## Crystals of space group P-3m1: densities of states near the Fermi level

For 6 crystals of space group P-3m1, the table gives densities of states near the Fermi level as calculated with vdW-DF-cx in VASP. Relaxation of the structures was done separately, with PBEsol. The mean atomic mass follows directly from each formula.

| crystal | mean atomic mass (u) | DOS within 0.2 eV of the Fermi level (states/eV per atom) |
|---|---|---|
| CuAgB2C2 | 36.18 | 0.2 |
| LiAgB2C2 | 26.74 | 0.0 |
| TaNbN2 | 75.47 | 0.3 |
| InAgB2C2 | 44.72 | 0.2 |
| Al3Pt2 | 94.22 | 0.2 |
| NaAgB2C2 | 29.42 | 0.1 |

Crystals with a higher density of states near the Fermi level mostly have a higher mean atomic mass as well. One exception is TaNbN2. Its density of states near the Fermi level is higher than that of Al3Pt2, 0.3 states/eV per atom against 0.2 states/eV per atom, but its mean atomic mass is lower, 75.47 u against 94.22 u. TaNbN2 has the highest density of states near the Fermi level, 0.3 states/eV per atom, and LiAgB2C2 the lowest, 0.0 states/eV per atom.